Calculations with r2SCAN in VASP were carried out for 8 crystals of space group Cmmm that contain chlorine, and the resulting lattice parameter b and minimum direct gap are tabulated below.

```
crystal    b (Å)  minimum direct gap (eV)
SrBrCl   10.1467                     5.49
CaBrCl    9.7114                     5.39
Ca2Cl2O  12.3666                     4.38
Sr2Cl2O  13.6791                     4.23
Ba2Cl2O  14.6029                     3.65
PbBrCl   10.1296                     3.26
CsAsCl4  10.4049                     2.43
SnBrCl   10.0279                     2.20
```

No clear relation between the minimum direct gap and the lattice parameter b can be seen in this table. The largest lattice parameter b in the table is found for Ba2Cl2O, at 14.6029 Å, and the smallest lattice parameter b for CaBrCl, at 9.7114 Å.